Crystals that contain arsenic: minimum optical phonon frequency, maximum zone-centre phonon frequency without LO shift and density

PET-OMAD-S+D3(BJ) calculations in UPET give the minimum optical phonon frequency, maximum zone-centre phonon frequency without LO shift and density of the 14 crystals that contain arsenic listed here. Unlike the other columns, the mean atomic mass comes from the formula alone.

```
crystal	min. optical phonon at Γ (cm⁻¹)	mean atomic mass (u)	max. phonon at Γ, no LO shift (cm⁻¹)	density (g/cm³)
SbAsTe2Se (R3m)	55.23	106	194.49	6.78
As2Te2S (R3m)	54.84	87	226.33	6.31
GaIn2As3 (Imm2)	47.11	87	257.00	5.69
In6SbAsP4 (Cm)	42.69	84	339.35	5.30
GaAs (wurtzite)	46.88	72	266.05	5.46
Al4In3As6N (R3m)	-44.42	65	526.16	4.83
AlGa2As3 (Imm2)	69.23	65	361.69	4.90
Ga5As3P2 (Imm2)	60.46	64	372.31	5.03
GaAlAs2 (R3m)	56.39	62	364.31	4.62
AlGa5As4P2 (R3)	55.12	61	411.53	4.82
Ga2AsP (R3m)	59.14	61	359.28	4.91
AlGa2As2P (P3m1)	51.67	58	433.87	4.52
RbMg2AsSe (I-4m2)	23.28	58	328.48	3.12
Al3AsP2 (Imm2)	97.02	36	442.92	2.92
```

Al4In3As6N has the highest maximum zone-centre phonon frequency without LO shift, 526.16 cm⁻¹, and SbAsTe2Se the lowest, 194.49 cm⁻¹. Density and maximum zone-centre phonon frequency without LO shift tend to move in opposite directions, a higher density mostly paired with a lower maximum zone-centre phonon frequency without LO shift. Compare Ga5As3P2 with RbMg2AsSe: density 5.03 g/cm³ against 3.12 g/cm³, maximum zone-centre phonon frequency without LO shift 372.31 cm⁻¹ against 328.48 cm⁻¹. The density of Ga5As3P2 is higher, and still its maximum zone-centre phonon frequency without LO shift is higher. The 6 crystals that contain aluminium have a mean maximum zone-centre phonon frequency without LO shift of 423.41 cm⁻¹, the others one of 292.91 cm⁻¹. Similar density does not mean similar maximum zone-centre phonon frequency without LO shift: Al4In3As6N and AlGa2As3 have 4.83 g/cm³ and 4.90 g/cm³, but 526.16 cm⁻¹ and 361.69 cm⁻¹.

The table lists imaginary phonon frequencies as negative numbers, and any such value shows that the structure is unstable in this form.